# Table of shear modulus, Debye temperature and Poisson's ratio for crystals that contain ruthenium

Listed are 12 crystals that contain ruthenium with their shear modulus, Debye temperature and Poisson's ratio, all computed at the PET-OMat-S level in UPET.

```
crystal	structure	shear modulus (GPa)	elastic Debye temperature (K)	Poisson's ratio
CoRuSi	half-Heusler	30.77	284.40	0.413
FeRu5Sn6	C2/m	63.30	327.58	0.292
Ti2NiRu	P4/mmm	59.57	389.83	0.347
Ni2PtRu	R-3m	104.93	398.27	0.300
NiPtRu2	Cmmm	126.59	419.57	0.286
NiIrRu2	P-6m2	128.50	423.45	0.298
Al6NiRu	P-6m2	45.44	433.27	0.338
NiRhRu2	P3m1	117.86	451.68	0.296
Al8Ni5Cu2Ru	Cmmm	65.23	468.54	0.314
ZrCoRuSi2	I-4m2	87.93	482.35	0.287
Al2RuBiO6	R3	75.21	486.95	0.303
RuO2	Pa-3	141.70	671.17	0.275
```

Where the shear modulus is higher, the Poisson's ratio is mostly lower. The tendency fails for Ni2PtRu compared with FeRu5Sn6: shear modulus 104.93 GPa against 63.30 GPa, yet Poisson's ratio 0.300 against 0.292, so its Poisson's ratio is higher despite its higher shear modulus. The highest shear modulus belongs to RuO2 (141.70 GPa), the lowest shear modulus to CoRuSi (30.77 GPa). The shear modulus averages 61.96 GPa among the 3 crystals that contain aluminium and 95.68 GPa among the others.